This table contains calculated values of the ionisation energy and electron affinity for 7 films with (100) faces. The calculations were made with PBEsol in Quantum ESPRESSO.

```
crystal	crystal structure	film	ionisation energy (eV)	electron affinity (eV)
HfVO4(100)	Cmmm	6.5 Å	6.1	5.77
LiCoPO4(100)	I-4	9.5 Å	5.5	5.21
HfO2(100)	P4_2/nmc	5.4 Å	4.6	2.05
Y10S2O13(100)	–	11 Å, S at the surface	5.4	3.18
GaIn4Sb5(100)	Imm2	9.1 Å	4.6	3.90
Al2GaP3(100)	I-4m2	5.8 Å	5.6	5.22
Sr2SO3(100)	–	10 Å, S at the surface	5.2	3.39
```

The electron affinity mostly increases along with the ionisation energy. This does not hold for Y10S2O13(100) and GaIn4Sb5(100). The ionisation energy of Y10S2O13(100) is higher, 5.4 eV against 4.6 eV, while its electron affinity is smaller, 3.18 eV against 3.90 eV.